Crystals of space group Pm that contain silicon: calculated Debye temperature, minimum optical phonon frequency and Poisson's ratio

We report the Debye temperature, minimum optical phonon frequency and Poisson's ratio of 14 crystals of space group Pm that contain silicon, calculated at the MACE-MPA-0 level with MACE.

| crystal | elastic Debye temperature (K) | min. optical phonon at Γ (cm⁻¹) | Poisson's ratio |
|---|---|---|---|
| HfSiGe2O8 | 676.2 | 120 | 0.25 |
| Ti4Ni3IrSi4 | 491.1 | 104 | 0.28 |
| Ni3RuSi4 | 512.5 | 128 | 0.29 |
| Si5PbN8 | 569.8 | 52 | 0.29 |
| CoIr3Si4 | 387.4 | 81 | 0.30 |
| Nb3Ir4WSi4 | 408.2 | 83 | 0.32 |
| CoPd3Si4 | 412.9 | 84 | 0.32 |
| PdIr3SiGe3 | 312.6 | 74 | 0.32 |
| VNi3Si4 | 465.3 | 128 | 0.32 |
| PtIrSiGe | 316.5 | 52 | 0.33 |
| TiPt7Si8 | 321.7 | 38 | 0.34 |
| Ti3PdSi2Ge2 | 320.1 | 70 | 0.35 |
| V3CoNi3Si | 373.3 | 91 | 0.38 |
| PtIrSi | 227.4 | 34 | 0.41 |

Of the crystals considered, PtIrSi has the highest Poisson's ratio, at 0.41, whereas HfSiGe2O8 has the lowest, at 0.25. On the whole, the data show an inverse tendency, with a lower Poisson's ratio mostly found alongside a higher Debye temperature. Comparing V3CoNi3Si with PdIr3SiGe3 illustrates a departure from the trend. With a Debye temperature of 373.3 K against 312.6 K, V3CoNi3Si might be expected to follow the pattern, yet its Poisson's ratio of 0.38 is higher than the 0.32 found for PdIr3SiGe3. A mean Poisson's ratio of 0.36 is obtained for the 3 crystals that contain platinum, as opposed to 0.31 for the rest of the set.